VASP 6.6.1 calculations with PBE+U gave the band gap on the k-point mesh and net spin moment per atom of the 7 crystals of space group C2/m in the table. Zero stands for any gap under 0.1 eV. The mean atomic mass is given by the formula rather than calculated. Calculations of this kind do not show whether all of these crystals can be made. Some exist only on paper.

\begin{tabular}{lrrr}
\hline
crystal & gap on the k-point mesh (eV) & net moment per atom (μB) & mean atomic mass (u) \\
\hline
NaCrS2O8 & 2.69 & 0.2 & 22.3 \\
BaSrNi3F10 & 5.56 & 0.0 & 39.4 \\
Eu2In2S3O2 & 0.00 & 1.6 & 73.5 \\
SrMn2CoO6 & 0.00 & 0.7 & 35.2 \\
Rb2K2Mn3O6 & 0.00 & 0.8 & 39.2 \\
CrOsO4 & 0.00 & 0.3 & 51.0 \\
Na4FeNi2O6 & 0.72 & 0.3 & 27.8 \\
\hline
\end{tabular}

Sorting by band gap on the k-point mesh roughly reverses the order by net spin moment per atom, with smaller net spin moments per atom mostly among crystals of larger band gap on the k-point mesh. No crystal in the table exceeds Eu2In2S3O2 in net spin moment per atom (1.6 μB), and none falls below BaSrNi3F10 (0.0 μB).